For 6 crystals of space group P-43m that contain antimony, we calculated lattice parameter a and band gap with LDA, using GPAW 26.7.0. The results are given in the following table. Only the mean atomic mass is not a calculated quantity here. It is fixed by the formula.

```json
[
  {"crystal": "In4SbN3", "a (Å)": 5.3060, "band gap (eV)": 0.0, "mean atomic mass (u)": 78},
  {"crystal": "Mg4NiAg3Sb4", "a (Å)": 6.2744, "band gap (eV)": 0.0, "mean atomic mass (u)": 81},
  {"crystal": "In4SbP3", "a (Å)": 5.9687, "band gap (eV)": 0.0, "mean atomic mass (u)": 84},
  {"crystal": "Ga4Sb3As", "a (Å)": 5.9447, "band gap (eV)": 0.0, "mean atomic mass (u)": 90},
  {"crystal": "AlIn3Sb4", "a (Å)": 6.3375, "band gap (eV)": 0.2, "mean atomic mass (u)": 107},
  {"crystal": "Lu3YPt4Sb4", "a (Å)": 6.4096, "band gap (eV)": 0.2, "mean atomic mass (u)": 157}
]
```

When the crystals are compared pairwise, the one with the larger band gap mostly has the larger lattice parameter a too. Among these crystals, Lu3YPt4Sb4 has the largest lattice parameter a (6.4096 Å), while In4SbN3 has the smallest (5.3060 Å). The 3 crystals that contain indium have a mean lattice parameter a of 5.8707 Å, the others one of 6.2096 Å.